Iodine-doped crystals: maximum gap near the Fermi level and distance to the site's neighbours

The table below lists the maximum gap near the Fermi level and distance to the site's neighbours of 9 iodine-doped crystals, all calculated with PBEsol in VASP.

\begin{tabular}{lrrrr}
\hline
crystal & crystal structure & defect & max. gap near the Fermi level (eV) & mean distance to neighbours (Å) \\
\hline
Bi2Sb2Te3Se3 & – & I-doped, sheet, cell of 20 atoms & 0.55 & 3.2924 \\
Cd3TeS2 & Cmc2\_1 & I-doped, cell of 36 atoms & 0.89 & 3.0347 \\
Mg4Te2SeS & Amm2 & I-doped, cell of 32 atoms & 1.75 & 3.0083 \\
Cd2SeS & P-4m2 & I-doped, cell of 24 atoms & 0.69 & 2.9897 \\
HfS2 & – & I-doped, sheet, cell of 36 atoms & 1.09 & 2.9867 \\
ZnCd3Se2S2 & P3m1 & I-doped, cell of 32 atoms & 0.50 & 2.9431 \\
ZnTe & P6\_422 & I-doped, cell of 24 atoms & 0.56 & 2.9278 \\
Zn2TeS & P3m1 & I-doped, cell of 32 atoms & 0.48 & 2.7974 \\
VTl3Se4 & I-43m & I-doped, cell of 32 atoms & 1.29 & 2.5750 \\
\hline
\end{tabular}

The largest distance to the site's neighbours in the table belongs to I-doped Bi2Sb2Te3Se3 (3.2924 Å), and the smallest to I-doped VTl3Se4 (2.5750 Å). No clear trend links the maximum gap near the Fermi level to the distance to the site's neighbours in the data shown here.